In the table that follows, 7 crystals that contain carbon are listed together with their density of states near the Fermi level and net spin moment per atom, as calculated with revTPSS in VASP. The geometries had been obtained in advance by relaxation with PBEsol.

```
crystal            DOS within 0.2 eV of the Fermi level (states/eV per atom)  net moment per atom (μB)
Cr4AlSnC2 (P-6m2)                                                        0.9                       0.1
FeCO3 (R-3c)                                                             0.8                       0.8
HfCrC2 (P4/mmm)                                                          0.5                       0.4
FeSe3C (R-3c)                                                            0.4                       0.3
ZrCrCN (P4/mmm)                                                          0.4                       0.7
SrFeCO2 (P4/mmm)                                                         0.3                       0.3
NbCrCN (R3m)                                                             0.3                       0.5
```

The values of the net spin moment per atom are scattered without apparent order when they are set against the density of states near the Fermi level.

Whether each of these crystals can actually be made is not established by such calculations. Some are known only as computed structures.